**Calculated outward shift of the neighbours, defect formation energy, density of states near the Fermi level and maximum shift of a host atom for point defects in crystals that contain nitrogen**

For 14 point defects in crystals that contain nitrogen, the outward shift of the neighbours, defect formation energy, density of states near the Fermi level and maximum shift of a host atom were calculated with r2SCAN using VASP 6.6.1, and the results are collected below.

| crystal | crystal structure | defect | mean outward shift of neighbours (Å) | defect formation energy (eV) | DOS within 0.4 eV of the Fermi level (states/eV per atom) | max. shift of a host atom (Å) |
|---|---|---|---|---|---|---|
| Hf4C3N | Pm-3m | N-on-C antisite, cell of 32 atoms | 0.02 | -1.89 | 0.2 | 0.021 |
| TaNb3N4 | Pmm2 | Nb-on-Ta antisite, cell of 32 atoms | 0.01 | -0.19 | 0.2 | 0.016 |
| HfTi3C2N2 | P4/mmm | Hf-on-Ti antisite (next to 4 C and 2 N), cell of 32 atoms | 0.04 | -0.08 | 0.3 | 0.042 |
| HfTaCN | R3m | C-on-N antisite, cell of 28 atoms | -0.04 | 1.12 | 0.3 | 0.062 |
| ZrHf4NbN6 | P3m1 | Nb-on-Hf antisite (site 3 of 4), cell of 36 atoms | 0.05 | 1.47 | 0.3 | 0.093 |
| VMoN2 | P-3m1 | Mo-on-V antisite, cell of 36 atoms | 0.05 | 1.72 | 0.5 | 0.055 |
| TiMoN2 | P3m1 | N vacancy (site 2 of 4), cell of 31 atoms | 0.01 | 2.04 | 0.6 | 0.051 |
| TiNbN2 | I4_1/amd | N vacancy, cell of 31 atoms | -0.03 | 2.22 | 0.5 | 0.071 |
| Ti2CN | R-3m | N vacancy, cell of 31 atoms | 0.06 | 3.15 | 0.3 | 0.064 |
| YIn3N4 | Pm-3m | In-on-Y antisite, cell of 32 atoms | -0.04 | 3.71 | 0.2 | 0.042 |
| YSc5N6 | P-3m1 | N vacancy (site 2 of 3), cell of 35 atoms | 0.11 | 3.76 | 0.1 | 0.107 |
| TaNb2N3 | P-6m2 | Ta vacancy, cell of 23 atoms | 0.08 | 3.98 | 0.2 | 0.115 |
| Hf2CN | P2/m | Hf vacancy (site 4 of 4), cell of 23 atoms | 0.09 | 6.00 | 0.1 | 0.123 |
| ZrTi3C3N | R3m | Zr vacancy, cell of 31 atoms | 0.08 | 6.48 | 0.2 | 0.110 |

Crystals with a larger outward shift of the neighbours mostly have a larger maximum shift of a host atom as well. The N-on-C antisite in Hf4C3N does not fit this tendency. Its outward shift of the neighbours is larger than that of the C-on-N antisite in HfTaCN (0.02 Å against -0.04 Å), yet its maximum shift of a host atom is smaller (0.021 Å against 0.062 Å). Each defect is neutral, and its energy is taken relative to the pure elements, with which atoms are exchanged.